Maximum zone-centre phonon frequency without LO shift, band gap and bulk modulus of crystals that contain molybdenum

Below are maximum zone-centre phonon frequency without LO shift, band gap and bulk modulus of 8 crystals that contain molybdenum. They come from PBE+D3(BJ) calculations run in VASP.

```
crystal          max. phonon at Γ, no LO shift (cm⁻¹)  band gap (eV)  bulk modulus (GPa)
MoPBr (P6_3mc)                                    406          0.000                  64
TaMoSe4 (P-6m2)                                   335          0.000                  53
TiMoS4 (P-6m2)                                    446          0.000                  56
WMoTe2S2 (Cm)                                     403          0.449                  62
Mo4TeSe7 (Pm)                                     346          0.661                  54
WMoTe4 (Cm)                                       278          0.709                  48
WMo3S8 (Pmm2)                                     467          0.774                  63
MoS2 (P6_3/mmc)                                   469          0.780                  63
```

MoS2 has the highest maximum zone-centre phonon frequency without LO shift in the table, at 469 cm⁻¹. WMoTe4 has the lowest, at 278 cm⁻¹. Where the maximum zone-centre phonon frequency without LO shift is higher, the bulk modulus is usually higher too. One exception involves WMo3S8 and MoPBr. Of the two, WMo3S8 has the higher maximum zone-centre phonon frequency without LO shift, 467 cm⁻¹ to 406 cm⁻¹. Its bulk modulus, at 63 GPa, is lower than the 64 GPa of MoPBr. The 4 crystals that contain sulfur have a mean maximum zone-centre phonon frequency without LO shift of 446 cm⁻¹. The others average 341 cm⁻¹.